# Crystals of space group C2/m that contain nitrogen and their density and volume per atom

We calculated the density and volume per atom of 8 crystals of space group C2/m that contain nitrogen with PET-OMat-S, using UPET. The results are given in the table. Unlike the other columns, the mean atomic mass comes from the formula, not from the calculations.

```
crystal    density (g/cm³)  volume per atom (Å³)  mean atomic mass (u)
Hf3NbN4              12.32                11.530                 85.55
HfNb3N4               9.59                11.108                 64.15
Sr2ZrHfN4             7.13                14.593                 62.62
HfTi3N4               7.69                10.200                 47.26
Nb2AlN3               6.92                10.188                 42.47
HfTi5N6               6.93                10.024                 41.82
Al3InN4               5.43                 9.627                 31.47
YAl5N6                4.44                 9.595                 25.65
```

Where the density is higher, the mean atomic mass is usually higher too. An exception is HfTi3N4. Its density is higher than that of Sr2ZrHfN4 (7.69 g/cm³ against 7.13 g/cm³), but its mean atomic mass is lower: 47.26 u against 62.62 u. Although Sr2ZrHfN4 has the heavier atoms, its density is lower than that of HfTi3N4. This follows from its larger volume per atom, 14.593 Å³ against 10.200 Å³. The mean density is 9.61 g/cm³ over the 3 crystals that contain niobium and 6.32 g/cm³ over the remaining ones. The highest density in the table is that of Hf3NbN4, 12.32 g/cm³. The lowest is that of YAl5N6, 4.44 g/cm³.